Table of ionisation energy and minimum direct gap for films that contain nitrogen

We calculated the ionisation energy and minimum direct gap of 9 films that contain nitrogen with rSCAN in VASP 6.6.1. The results are collected in the table below. All structures had first been relaxed with PBEsol. The properties were then calculated with another method.

```
crystal,crystal structure,film,ionisation energy (eV),minimum direct gap (eV)
BN(110),zinc blende,10.2 Å,6.9,3.65
Al5B2N7(110),–,"11 Å, B at the surface",6.8,1.93
RbC2N3(010),Pbcm,9.8 Å,6.5,4.86
AlN(10-10),wurtzite,8.1 Å,5.9,3.07
Al2PN(11-20),P3m1,5.2 Å,5.6,1.99
GaAlN2(110),P4/mmm,10.4 Å,4.5,1.96
Sc2AlIn3N6(010),–,"10 Å, N at the surface",4.1,0.64
ScAlN2(11-20),R-3m,9.1 Å,4.0,1.65
ScInN2(110),P4/mmm,4.6 Å,3.9,0.87
```

The minimum direct gap is largest for RbC2N3(010), at 4.86 eV, and smallest for Sc2AlIn3N6(010), at 0.64 eV. When the crystals are compared by minimum direct gap, those with a larger minimum direct gap mostly also have a higher ionisation energy.

The tendency does not hold for AlN(10-10) and Al5B2N7(110). For AlN(10-10), the minimum direct gap is 3.07 eV and the ionisation energy is 5.9 eV. For Al5B2N7(110), they are 1.93 eV and 6.8 eV. So AlN(10-10) has the larger minimum direct gap but the lower ionisation energy. The 3 crystals that contain scandium have a mean minimum direct gap of 1.05 eV. The mean for the other crystals is 2.91 eV.